**Formation energy, mean nearest-neighbour distance and density across crystals of space group Immm that contain phosphorus**

For 7 crystals of space group Immm that contain phosphorus, we calculated the formation energy, mean nearest-neighbour distance and density with PBEsol, using Quantum ESPRESSO 7.5, and collect the results here.

```
crystal  formation energy (eV/atom)  mean nearest-neighbour distance (Å)  density (g/cm³)
Mn3P4                       −0.0351                                2.362            5.532
NbPS                        −0.9587                                2.449            5.474
TaNb2P3                     −0.6413                                2.481            8.030
Y3AsP2                      −1.6516                                2.805            4.952
Y3SbP2                      −1.4755                                2.812            5.171
Y3As2P                      −1.6196                                2.833            5.349
Na9SbP2                     −0.3188                                3.017            2.395
```

- The highest density in the table belongs to TaNb2P3 (8.030 g/cm³), the lowest to Na9SbP2 (2.395 g/cm³).
- As the mean nearest-neighbour distance rises, the density mostly drops, though not in every case.
- Y3As2P runs against this trend: its mean nearest-neighbour distance is larger than that of Y3AsP2 (2.833 Å against 2.805 Å), yet its density, at 5.349 g/cm³, is higher than the 4.952 g/cm³ of Y3AsP2.